### Point defects in crystals that contain zinc: substitution energy and change in volume per atom

The table lists substitution energy and change in volume per atom for 14 point defects in crystals that contain zinc. All values were calculated with PET-OMAD-S in UPET.

| crystal | crystal structure | defect | substitution energy (eV) | change in volume (%) |
|---|---|---|---|---|
| ZnPd | P4/mmm | In-doped, cell of 32 atoms | 1.63 | 1.8 |
| Li2ZnPd4Sn | R-3m | Ag-doped, cell of 32 atoms | 1.13 | 1.2 |
| Zn2TeSe | P3m1 | Ag-doped, cell of 36 atoms | 1.08 | 0.5 |
| HgZnTe2 | I-42d | Sb-doped, cell of 32 atoms | 0.92 | -0.2 |
| ZnCdTe2 | R3m | Ag-doped, cell of 28 atoms | 0.92 | 0.6 |
| Cu2ZnSnS4 | I-4 | In-doped, cell of 32 atoms | 0.87 | 2.1 |
| Zn3SeS2 | Imm2 | Ga-doped, cell of 30 atoms | 0.84 | 0.6 |
| ZnCdSe2 | R3m | In-doped, cell of 28 atoms | 0.58 | 2.5 |
| ZnHgS2 | P6_3mc | Br-doped, cell of 32 atoms | 0.19 | 2.2 |
| LuZnInNi | F-43m | Ga-doped, cell of 32 atoms | -0.05 | 0.4 |
| Mg3Zn5O8 | P3m1 | Al-doped, cell of 48 atoms | -0.30 | -0.2 |
| ZnCu2GeTe4 | I-4 | Li-doped, cell of 40 atoms | -0.61 | -0.3 |
| Mg2Zn5O7 | R3m | Y-doped, cell of 42 atoms | -0.77 | 2.4 |
| MgZnO2 | C2 | Al-doped, cell of 36 atoms | -2.67 | -0.1 |

Is change in volume per atom related to substitution energy in this table? Not in any clear way. For the 3 crystals that contain oxygen, the mean substitution energy comes to -1.25 eV. For all other crystals, it comes to 0.68 eV. In-doped ZnPd has the highest substitution energy, at 1.63 eV. Al-doped MgZnO2 has the lowest, at -2.67 eV.